**Volume per atom, density of states near the Fermi level and density for a set of crystals of space group Imm2**

For 18 crystals of space group Imm2, the table gives the volume per atom, density of states near the Fermi level and density. These are calculated values, obtained with PBEsol in VASP 6.6.1.

```
crystal     volume per atom (Å³)  DOS within 0.2 eV of the Fermi level (states/eV per atom)  density (g/cm³)
GeSn                      28.614                                                       0.09             5.55
Ta2SeC                    14.170                                                       0.18            13.27
HfTa2W2C5                 10.863                                                       0.39            14.80
TaNb3P4                   15.552                                                       0.21             7.79
Cu2GeTe3                  26.232                                                       0.18             6.15
ZrMoP2                    15.972                                                       0.28             6.47
Zn2CrGe2                  16.117                                                       0.36             6.76
In2BAs3                   22.499                                                       0.03             5.72
TiNbMo2                   15.876                                                       0.84             8.70
NiPtRuSi6                 14.515                                                       0.25             6.65
V3Co2RuSi3                13.852                                                       0.52             6.07
Ga2SbP3                   21.331                                                       0.16             4.59
Ga3As2N                   18.250                                                       0.04             5.66
KYCuO3                    13.166                                                       0.16             5.04
CoCu3Ag                   12.288                                                       0.86             9.66
InAu2Sb3                  27.325                                                       0.46             8.85
Si9C                      17.700                                                       0.04             2.48
AlCo2Cu2                  11.357                                                       0.66             7.95
```

- There is a general tendency for a higher density to go with a higher density of states near the Fermi level. Do not expect it to hold for every pair.
- The trend does not hold for Ta2SeC compared with V3Co2RuSi3. Although Ta2SeC has the higher density, 13.27 g/cm³ against 6.07 g/cm³, its density of states near the Fermi level of 0.18 states/eV per atom is lower than the 0.52 states/eV per atom of V3Co2RuSi3.
- At 14.80 g/cm³, HfTa2W2C5 tops the table in density, while Si9C sits at the bottom with 2.48 g/cm³.